Computed surface energy and ionisation energy for a set of films that contain oxygen

The following data cover 11 films that contain oxygen. For each crystal they give the surface energy and ionisation energy, calculated with r2SCAN in VASP.

| crystal | crystal structure | film | surface energy (J/m²) | ionisation energy (eV) |
|---|---|---|---|---|
| Ta2ZnO6(001) | P4_2/mnm | 9.2 Å | 1.990 | 8.1 |
| Sr2TiSnO6(100) | I4/m | 11.2 Å | 1.268 | 6.5 |
| ZrSiGe2O8(010) | Cmmm | 9.6 Å | 1.150 | 7.2 |
| MgO(001) | rock salt | 4.2 Å | 1.100 | 5.5 |
| GaAgO2(11-20) | R-3m | 6.0 Å | 1.050 | 5.5 |
| WO3(100) | P4/ncc | 13.1 Å | 1.018 | 9.0 |
| BaMgC2O6(11-20) | R-3m | 7.5 Å | 0.932 | 6.8 |
| ZrTiO4(110) | C2/m | 11.0 Å | 0.843 | 7.3 |
| Ba2HfO4(001) | I4/mmm | 13.3 Å | 0.574 | 3.8 |
| LiHC2O2(010) | P-1 | 9.4 Å | 0.341 | 6.6 |
| CsReO4(001) | I4_1/amd | 11.0 Å | 0.146 | 7.7 |

The ionisation energy varies without a clear dependence on the surface energy.